## Work function and net spin moment per atom for single layers

Below are the work function and net spin moment per atom of 11 single layers, each obtained from a PBEsol calculation in Quantum ESPRESSO 7.5.

| crystal | work function (eV) | net moment per atom (μB) |
|---|---|---|
| FeCoO4 | 7.44 | 0.50 |
| MgCuCl4 | 6.46 | 0.17 |
| VFeCl6 | 6.13 | 0.38 |
| HfTiV2O8 | 6.12 | 0.17 |
| VCrF6 | 6.02 | 0.62 |
| MnFeP2O6 | 5.96 | 0.90 |
| NiClO | 5.93 | 0.09 |
| CoNiBr4 | 5.67 | 0.82 |
| CoBr2 | 5.60 | 1.00 |
| VSbTe2Se2 | 5.04 | 0.18 |
| VSbTe4 | 4.96 | 0.17 |

The largest work function belongs to FeCoO4, at 7.44 eV. The smallest work function belongs to VSbTe4, at 4.96 eV. Across these crystals, the net spin moment per atom does not follow the work function in any clear way. Of the listed crystals, 3 contain iron. Their mean work function is 6.51 eV, against 5.72 eV for the remainder. Although VCrF6 and NiClO are close in work function (6.02 eV and 5.93 eV), the net spin moment per atom of VCrF6 is 0.62 μB and that of NiClO is 0.09 μB.